# Exercise: comparing Young's modulus, maximum zone-centre phonon frequency without LO shift and Poisson's ratio across crystals that contain bismuth

Here we look at 17 crystals that contain bismuth. Their Young's modulus, maximum zone-centre phonon frequency without LO shift and Poisson's ratio were calculated with PET-OMAD-S, using UPET, and are collected in the table.

```
crystal          structure  Young's modulus (GPa)  max. phonon at Γ, no LO shift (cm⁻¹)  Poisson's ratio
Ca4Bi2O             I4/mmm                   74.8                                 317.7           0.2326
Al2Ga5Bi3As4           R3m                   63.8                                 336.8           0.2858
In5Bi2AsP2              Cm                   52.2                                 304.9           0.3141
In2Bi3Sb             P-6m2                   16.6                                 104.2           0.4353
Ga4Bi2SbP            I-42m                   63.4                                 314.1           0.2867
Nb2BiSbS4            P-3m1                   65.2                                 411.0           0.3675
MgNiBi        half-Heusler                  102.7                                 230.2           0.2617
LiPd2Bi            Heusler                   39.8                                 308.0           0.4326
Cs2AgBiI6           P4/mmm                   22.3                                 112.3           0.2993
AlGa5Bi6              P3m1                   45.9                                 272.2           0.3007
CuAgPdBi              P3m1                   41.2                                 191.1           0.4263
SrBi3           Cu3Au type                   48.9                                 117.0           0.3268
Ga8Bi2SbP5             R3m                   72.4                                 351.1           0.3013
GaBiSbP               Pmm2                   37.8                                 295.2           0.3486
BaSrBi6             P4/mmm                   50.1                                 114.7           0.3179
InAuBi        half-Heusler                    7.5                                  98.2           0.4819
Li3BiSe4              Cmmm                   61.0                                 313.9           0.2832
```

Here the Poisson's ratio and the Young's modulus tend to move in opposite directions. Not every pair follows this. Although Nb2BiSbS4 has a higher Poisson's ratio than Cs2AgBiI6 (0.3675 against 0.2993), its Young's modulus is higher (65.2 GPa against 22.3 GPa). An almost equal Poisson's ratio does not guarantee a similar Young's modulus. Cs2AgBiI6 and Ga8Bi2SbP5 have Poisson's ratios of 0.2993 and 0.3013, yet Young's moduli of 22.3 GPa and 72.4 GPa. The highest Poisson's ratio in the table is that of InAuBi, at 0.4819. At the other end stands Ca4Bi2O, with 0.2326. The 3 crystals that contain indium have a mean Poisson's ratio of 0.4104. The others have a mean of 0.3194.